## Crystals that contain lithium: calculated band gap and volume per atom

For 8 crystals that contain lithium, the table gives the band gap and volume per atom as we calculate them with PBE, using Quantum ESPRESSO.

```
crystal,structure,band gap (eV),volume per atom (Å³)
Na2LiBr2Cl,P3m1,4.276,23.9
LiIn,CsCl type,0.000,19.6
CsLi3F4,Pm-3m,3.462,17.2
Li2Be2GeS,P4mm,0.463,13.9
Li2MoF6,P4_2/mnm,0.000,11.7
NaLiTi4O8,F-43m,0.000,11.3
SrLi2MgP2O8,P-3,5.762,11.0
Li2NbCo3O8,R-3m,0.912,9.8
```

- Of all entries, Na2LiBr2Cl shows the largest volume per atom (23.9 Å³) and Li2NbCo3O8 the smallest volume per atom (9.8 Å³).
- We find no clear link between volume per atom and band gap here.
- Averaged over the 3 crystals that contain oxygen, the volume per atom is 10.7 Å³, against 17.3 Å³ for the remaining crystals.

PBE typically overestimates volumes a little, so the densities it gives are slightly low.